Densities for a set of crystals of two elements

Calculations with PBE, performed in Quantum ESPRESSO 7.5, yield the densities of the 14 crystals of two elements listed below. The mean atomic mass given in the table is not a result of the calculations but follows directly from the chemical formula.

| crystal | mean atomic mass (u) | density (g/cm³) |
|---|---|---|
| Al5Mo3 (P4/mmm) | 52.84 | 5.733 |
| ZrB (rock salt) | 51.02 | 5.745 |
| WO3 (Im-3) | 57.96 | 6.832 |
| GeSe (rock salt) | 75.80 | 5.565 |
| Li3As (Fm-3m) | 23.94 | 2.753 |
| V3Ga (Cmmm) | 55.64 | 6.681 |
| LuS (zinc blende) | 103.52 | 6.560 |
| HfB2 (P6/mmm) | 66.70 | 11.110 |
| TaC (WC type) | 96.48 | 13.805 |
| LaCl3 (P6_3/m) | 61.31 | 3.715 |
| InCu (WC type) | 89.18 | 8.150 |
| Si5Sn (I-4m2) | 43.19 | 3.160 |
| RuMo (WC type) | 98.51 | 11.062 |
| Ru11Mo (Pmm2) | 100.64 | 12.023 |

The mean atomic mass and the density tend to rise together across the table. Of LuS and HfB2, it is LuS that has the higher mean atomic mass (103.52 u, against 66.70 u for HfB2). Its density, however, is lower: 6.560 g/cm³ against 11.110 g/cm³.

The lower density of LuS follows from the space its atoms take up. Its volume per atom is 26.20 Å³, against 9.97 Å³ for HfB2, and this outweighs the greater mean atomic mass of LuS. With respect to the density, the extremes are TaC at 13.805 g/cm³ and Li3As at 2.753 g/cm³.